Below are the band gap, density and net spin moment per atom of 8 crystals that contain fluorine, each obtained from an r2SCAN calculation in VASP.

```
crystal          structure  band gap (eV)  density (g/cm³)  net moment per atom (μB)
K2CoF6               Fm-3m            0.8             3.12                     0.556
NaVAgF6              F-43m            0.0             3.33                     0.111
K2MgNiF6            P4/mmm            2.8             3.61                     0.200
VCrF6                  R-3            1.1             3.79                     0.625
TiF2              fluorite            1.2             4.19                     0.667
FeF2              P4_2/mnm            1.2             4.33                     0.000
CsMoF3    cubic perovskite            0.0             5.20                     0.800
NiHgF3    cubic perovskite            0.0             8.09                     0.496
```

The band gap and the density show no consistent connection here.